Computed band gap and lattice parameter a for crystals of space group P3m1 that contain bromine

In this section I turn to 10 crystals of space group P3m1 that contain bromine. Their band gap and lattice parameter a, as listed below, come from calculations with PBE+D3(BJ) that I carried out in the unnamed plane-wave code.

| crystal | band gap (eV) | a (Å) |
|---|---|---|
| Cd2AsBr | 0.0 | 4.47 |
| InAuBr4 | 0.0 | 4.07 |
| InAgBr4 | 0.0 | 4.05 |
| LiInBr4 | 0.2 | 4.01 |
| Cd2BrCl3 | 2.9 | 3.89 |
| InCuBr4 | 0.0 | 3.88 |
| ZnCd3Br2Cl6 | 2.9 | 3.82 |
| Mg2BrCl3 | 4.6 | 3.68 |
| Zn3CdBr2Cl6 | 3.1 | 3.67 |
| Zn2BrCl3 | 3.2 | 3.61 |

The 5 crystals that contain chlorine have a mean band gap of 3.3 eV, the others one of 0.0 eV. By and large, band gap and lattice parameter a run against each other in this table. I note an exception in LiInBr4 and InCuBr4. Although LiInBr4 has a larger band gap (0.2 eV) than InCuBr4 (0.0 eV), its lattice parameter a of 4.01 Å is larger than the 3.88 Å found for InCuBr4.